The table gives the Debye temperature, lattice parameter a and Poisson's ratio calculated for 9 crystals of space group Pm-3. The calculations were performed with UPET at the PET-OMAD-S level.

| crystal | elastic Debye temperature (K) | a (Å) | Poisson's ratio |
|---|---|---|---|
| GaMo6P | 492.5 | 4.865 | 0.28 |
| GaMo6As | 473.1 | 4.909 | 0.28 |
| GaMo6Sb | 462.3 | 4.986 | 0.27 |
| GaMo6Bi | 415.3 | 5.030 | 0.29 |
| AgPtMo6 | 371.8 | 4.966 | 0.34 |
| PtIrMo6 | 365.2 | 4.947 | 0.34 |
| AlPtW6 | 362.9 | 4.970 | 0.29 |
| Nb6SnSb | 346.0 | 5.249 | 0.31 |
| TaW7 | 334.8 | 5.059 | 0.31 |

Crystals with a higher Debye temperature tend to have a smaller lattice parameter a. This tendency does not hold for GaMo6Sb and PtIrMo6. Although GaMo6Sb has the higher Debye temperature of the two (462.3 K against 365.2 K), its lattice parameter a, 4.986 Å, is larger than that of PtIrMo6, 4.947 Å. Of all entries, GaMo6P shows the highest Debye temperature (492.5 K) and TaW7 the lowest (334.8 K).